# Exercise: comparing band gap and electron affinity across films with (110) faces

Let us work through a set of 8 films with (110) faces. Their band gap and electron affinity were calculated with GPAW 26.7.0 at the HSE06@PBE level and are listed below. The atomic positions and cell shapes were taken from a relaxation with PBEsol.

| crystal | crystal structure | film | band gap (eV) | electron affinity (eV) |
|---|---|---|---|---|
| LiInSe2(110) | I-42d | 4.2 Å | 3.119 | 3.405 |
| HfO2(110) | I4_1/amd | 5.6 Å | 5.514 | 2.444 |
| LiAgCl2(110) | P4/mmm | 13.3 Å | 2.794 | 3.169 |
| SnO2(110) | rutile | 10.1 Å | 2.170 | 6.419 |
| NaF(110) | rock salt | 13.1 Å | 6.971 | 1.108 |
| MgO(110) | – | 12 Å, Mg at the surface | 3.714 | 2.265 |
| GaP(110) | zinc blende | 17.3 Å | 1.708 | 4.028 |
| BeO(110) | P4_2/mnm | 14.7 Å | 7.158 | 1.382 |

The largest band gap in the table belongs to BeO(110) (7.158 eV). The smallest belongs to GaP(110) (1.708 eV). In most rows, the band gap is smaller when the electron affinity is larger. This is a tendency rather than a strict rule. An exception appears with LiInSe2(110) and LiAgCl2(110). Although LiInSe2(110) has the larger electron affinity (3.405 eV against 3.169 eV), its band gap of 3.119 eV is larger than the 2.794 eV of LiAgCl2(110).